**Energy above the bulk and ionisation energy for a set of single layers**

Below are energy above the bulk and ionisation energy of 9 single layers. They come from PBE+D3(BJ) calculations run in VASP 6.6.1.

```
crystal       energy above the bulk (J/m²)  ionisation energy (eV)
MgAu2SiS4                             0.46                   5.285
Ta2ZnS4                               0.58                   5.403
Ga3In3Te2Se4                          0.31                   5.498
Hf4Se5S3                              0.42                   5.647
GeSnSe4                               0.38                   5.712
In3TeSeS                              0.28                   5.801
BiIO                                  0.31                   6.261
PbI2                                  0.20                   6.334
Y2Se3                                 0.33                   6.664
```

On the whole, the energy above the bulk drops as the ionisation energy rises. One exception involves Y2Se3 and In3TeSeS. Of the two, Y2Se3 has the higher ionisation energy, 6.664 eV to 5.801 eV. Its energy above the bulk, at 0.33 J/m², is higher than the 0.28 J/m² of In3TeSeS. GeSnSe4 and Ga3In3Te2Se4 form one more exception. GeSnSe4 has the higher ionisation energy of the two, 5.712 eV against 5.498 eV. Its energy above the bulk is higher all the same, 0.38 J/m² against 0.31 J/m².